## Calculated mean nearest-neighbour distance, formation energy and density of states near the Fermi level of crystals of space group R-3m

We calculated the mean nearest-neighbour distance, formation energy and density of states near the Fermi level of 16 crystals of space group R-3m with PBEsol in SIESTA and give the results in the table.

| crystal | mean nearest-neighbour distance (Å) | formation energy (eV/atom) | DOS within 0.2 eV of the Fermi level (states/eV per atom) |
|---|---|---|---|
| TiAl | 2.85 | -0.19 | 1.08 |
| Fe3Co2O5 | 2.10 | -0.93 | 0.98 |
| Cr3Co2O5 | 2.07 | -1.14 | 0.94 |
| Mn2HN | 1.94 | -0.46 | 0.46 |
| InPb | 3.41 | 0.00 | 0.44 |
| GaInTe2 | 2.99 | -0.28 | 0.43 |
| Ni3Cu3Sn2 | 2.56 | -0.03 | 0.42 |
| AgSn2As2 | 2.77 | 0.02 | 0.38 |
| Zr2Mo2C3N | 2.22 | -0.61 | 0.38 |
| Ti5CN4 | 2.11 | -1.98 | 0.38 |
| TaWC2 | 2.19 | -0.28 | 0.37 |
| Hf2AsC | 2.42 | -1.02 | 0.35 |
| Li4InAgSn2 | 2.78 | -0.35 | 0.31 |
| Hf5CN4 | 2.25 | -1.98 | 0.28 |
| Hf2GaC | 2.42 | -0.83 | 0.27 |
| ZnAg3 | 2.76 | -0.02 | 0.25 |

The mean nearest-neighbour distance ranges from 1.94 Å for Mn2HN up to 3.41 Å for InPb. The formation energy and the mean nearest-neighbour distance tend to go together. A higher formation energy usually comes with a larger mean nearest-neighbour distance. This does not hold for Mn2HN against Hf5CN4. With -0.46 eV/atom its formation energy is higher than the -1.98 eV/atom of Hf5CN4, but its mean nearest-neighbour distance is smaller: 1.94 Å compared with 2.25 Å. The tendency also breaks for TaWC2 and Hf2AsC. The formation energy is higher for TaWC2 (-0.28 eV/atom) than for Hf2AsC (-1.02 eV/atom), yet the mean nearest-neighbour distance is smaller for TaWC2 (2.19 Å) than for Hf2AsC (2.42 Å).